Table of band gap, effective hole mass and effective electron mass: crystals that contain gallium

The following table gives band gap, effective hole mass and effective electron mass for 8 crystals that contain gallium. These are calculated values, obtained with VASP 6.6.1 at the r2SCAN level. Structural relaxation was carried out separately, with PBE, prior to these calculations.

| crystal | band gap (eV) | hole mass (mₑ) | electron mass (mₑ) |
|---|---|---|---|
| Al3Ga3AsP5 (Pmm2) | 1.729 | 0.293 | 0.5 |
| GaInTl2Se4 (I-42m) | 1.037 | 0.630 | 0.4 |
| LuAlGa2O6 (R3) | 3.959 | 2.144 | 0.3 |
| GaAlN2 (P-4m2) | 3.148 | 0.547 | 0.2 |
| YAl2Ga3N6 (Cm) | 2.407 | 1.162 | 0.2 |
| GaAgSeS (C2) | 0.903 | 0.353 | 0.1 |
| Al2Ga2As3P (Cm) | 1.301 | 0.201 | 0.1 |
| Al3Ga2SbAs4 (R3m) | 0.332 | 0.181 | 0.1 |

The data suggest that the band gap is generally larger for crystals with a larger effective hole mass. GaInTl2Se4 and Al3Ga3AsP5 are an exception: the effective hole mass of GaInTl2Se4 is larger (0.630 mₑ against 0.293 mₑ), but its band gap of 1.037 eV is smaller than that of Al3Ga3AsP5 (1.729 eV). For the 3 entries that contain arsenic, the mean band gap is 1.121 eV. The remaining entries have a mean of 2.291 eV. The largest band gap belongs to LuAlGa2O6 (3.959 eV) and the smallest to Al3Ga2SbAs4 (0.332 eV).